Computed mean nearest-neighbour distance and band gap of crystals that contain gallium

This table covers 13 crystals that contain gallium. Their mean nearest-neighbour distance and band gap were obtained from calculations with optPBE-vdW in VASP. The column for mean atomic mass reflects only the formula of each crystal, not any calculated property.

| crystal | structure | mean atomic mass (u) | mean nearest-neighbour distance (Å) | band gap (eV) |
|---|---|---|---|---|
| Ga3AgAs2Te2 | P-4m2 | 90.26 | 2.600 | 0.00 |
| Ga2TeSe2 | R3m | 85.00 | 2.675 | 0.00 |
| BaGa3Cu | I4mm | 82.01 | 2.759 | 0.00 |
| GaIn3Te2S4 | Cm | 79.76 | 2.486 | 1.49 |
| Zn2GaAgSe4 | I-42m | 78.03 | 2.498 | 0.54 |
| Zn4AlGaAg2Se8 | Amm2 | 75.36 | 2.486 | 0.72 |
| GaInTeS2 | Cc | 75.25 | 2.434 | 1.56 |
| Ga3SbAsP | Cm | 72.80 | 2.468 | 0.00 |
| GaAs | zinc blende | 72.32 | 2.500 | 0.00 |
| Ga3InTe2S4 | Cm | 70.74 | 2.409 | 1.76 |
| MnGa2 | P4/mmm | 64.79 | 2.519 | 0.00 |
| InGaZnO4 | R3m | 44.85 | 2.014 | 1.12 |
| GaCuO2 | R-3m | 41.32 | 1.916 | 0.81 |

Crystals with a larger band gap generally have a smaller mean nearest-neighbour distance. Take Zn2GaAgSe4 and Ga3SbAsP. The band gap of Zn2GaAgSe4 is larger, 0.54 eV against 0.00 eV, but its mean nearest-neighbour distance, 2.498 Å, is larger than that of Ga3SbAsP, 2.468 Å. Averaged over the 3 crystals that contain sulfur, the band gap is 1.60 eV, compared with 0.32 eV for the remaining entries.